# Crystals of three elements: calculated densities of states near the Fermi level

For 8 crystals of three elements, the densities of states near the Fermi level given in the table were obtained from PBEsol+SOC calculations performed with GPAW. Prior to these calculations, all structures were relaxed with PBEsol. The mean atomic mass given in the table follows from the composition alone and does not depend on the calculations.

| crystal | DOS within 0.2 eV of the Fermi level (states/eV per atom) | mean atomic mass (u) |
|---|---|---|
| MoSiGe (I4mm) | 0.126 | 65.6 |
| ZrCu2P2 (P-3m1) | 0.144 | 56.1 |
| NiPtS2 (Pmmm) | 0.194 | 79.5 |
| Cu2AsBr (P3m1) | 0.325 | 70.5 |
| HfTiSi2 (Cmmm) | 0.467 | 70.6 |
| Al3InSb4 (Pm-3m) | 0.506 | 85.4 |
| Re2SiGe (P2_1) | 0.716 | 118.3 |
| Zr3Mo3Si2 (R32) | 1.069 | 77.2 |

The density of states near the Fermi level is highest for Zr3Mo3Si2 (1.069 states/eV per atom) and lowest for MoSiGe (0.126 states/eV per atom). A higher density of states near the Fermi level is mostly found in crystals whose mean atomic mass is also higher. Not all pairs follow the trend. For NiPtS2, the mean atomic mass is higher than for HfTiSi2 (79.5 u against 70.6 u), while the density of states near the Fermi level of NiPtS2 (0.194 states/eV per atom) is lower than that of HfTiSi2 (0.467 states/eV per atom). Averaged over the 4 crystals that contain silicon, the density of states near the Fermi level is 0.595 states/eV per atom, compared with 0.292 states/eV per atom for the others.